Below are 15 crystals of space group F-43m. The elastic constant C11, bulk modulus and effective electron mass shown for them are PBEsol results from GPAW.

```
crystal,C11 (GPa),bulk modulus (GPa),electron mass (mₑ)
CsRbMnH6,23,14.0,2.80
CsKPdF6,26,16.4,2.67
CsRbNiF6,29,18.8,3.93
CsNaGeCl6,31,16.4,0.46
CsNaGeH6,32,21.0,0.39
ZnTeO4,69,64.4,0.29
HfGeO4,118,102.1,0.76
SnSiO4,125,110.1,0.47
GeCO4,180,161.1,0.56
Mg4TiSnO8,229,155.2,0.35
SiCO4,239,185.3,0.63
MgAl4CdO8,252,189.1,0.34
KBaNbPbO6,282,146.6,0.29
Si7PbC8,345,201.6,0.51
Si7GeC8,381,217.9,0.31
```

In the table, Si7GeC8 has the highest elastic constant C11. That value is 381 GPa. At the other end sits CsRbMnH6, with 23 GPa. Put the bulk modulus next to the elastic constant C11. Where the bulk modulus is higher, the elastic constant C11 is mostly higher as well. GeCO4 and KBaNbPbO6 break the pattern. The bulk modulus of GeCO4 is higher: 161.1 GPa against 146.6 GPa. But its elastic constant C11 is lower: 180 GPa against 282 GPa.